Listed here are 8 crystals that contain phosphorus together with their degree of spin polarisation near the Fermi level, density of states near the Fermi level and net spin moment per atom. All values were obtained from PBEsol calculations carried out in VASP. The calculations start from structures previously relaxed with PBE.

<table>
<tr><th>crystal</th><th>structure</th><th>degree of spin polarisation (%)</th><th>DOS within 0.2 eV of the Fermi level (states/eV per atom)</th><th>net moment per atom (μB)</th></tr>
<tr><td>MnCdPI</td><td>P3m1</td><td>21.00</td><td>0.50</td><td>0.993</td></tr>
<tr><td>MnPC</td><td>Pmm2</td><td>39.07</td><td>0.54</td><td>0.943</td></tr>
<tr><td>Mn3Ni3AsP2</td><td>P-6</td><td>46.40</td><td>0.68</td><td>0.799</td></tr>
<tr><td>Mn3Ni3SbP2</td><td>P-6</td><td>42.28</td><td>0.73</td><td>0.795</td></tr>
<tr><td>MnNiPI</td><td>P3m1</td><td>52.91</td><td>0.55</td><td>0.763</td></tr>
<tr><td>CsMn2P2</td><td>I4/mmm</td><td>68.05</td><td>0.67</td><td>0.730</td></tr>
<tr><td>MnP</td><td>Pnma</td><td>46.47</td><td>0.54</td><td>0.689</td></tr>
<tr><td>Rb4CuPBr3</td><td>P-6m2</td><td>9.14</td><td>0.23</td><td>0.007</td></tr>
</table>

The degree of spin polarisation near the Fermi level and the net spin moment per atom of these crystals show no evident connection. Among these crystals, MnCdPI shows the largest net spin moment per atom (0.993 μB), while Rb4CuPBr3 shows the smallest (0.007 μB). Such calculations leave open whether all the crystals listed can be made, and some exist only as theoretical structures.